This section reports calculated minimum direct gap, ionisation energy and electron affinity for 12 sheets that contain sulfur. All values come from optB88-vdW calculations carried out in SIESTA 5.4.2. Note on method: the structures were relaxed with PBE+D3(BJ) ahead of, and independently of, the calculations reported here.

```
crystal,form,minimum direct gap (eV),ionisation energy (eV),electron affinity (eV)
Pt2Se3S,single layer,0.8,5.0,4.72
ZrSnS4,single layer,0.8,6.6,6.40
Zr3HfS8,single layer,1.1,6.4,5.39
HfS3,2 layers,1.1,6.0,4.93
SnP2S6,single layer,1.2,6.2,4.92
MoSeS,single layer,1.6,5.8,4.19
SnS2,4 layers,1.6,6.7,5.39
WMo2S6,single layer,1.7,6.1,4.42
WSeS,4 layers,1.8,5.3,4.45
In2SeS,single layer,1.8,6.3,4.57
Ga2SeS,2 layers,1.9,5.8,3.94
GaS,2 layers,2.2,6.1,3.89
```

There is a general tendency for the minimum direct gap to be smaller where the electron affinity is larger, although the pattern is not strict. SnS2 and Pt2Se3S illustrate an exception: the electron affinity of SnS2 (5.39 eV) is larger than that of Pt2Se3S (4.72 eV), but the minimum direct gap of SnS2 (1.6 eV) is larger than that of Pt2Se3S (0.8 eV). The largest electron affinity in the table belongs to ZrSnS4 (6.40 eV). The smallest electron affinity belongs to GaS (3.89 eV). Averaged over the 3 crystals that contain tin, the electron affinity is 5.57 eV. For the remaining crystals the average is 4.50 eV.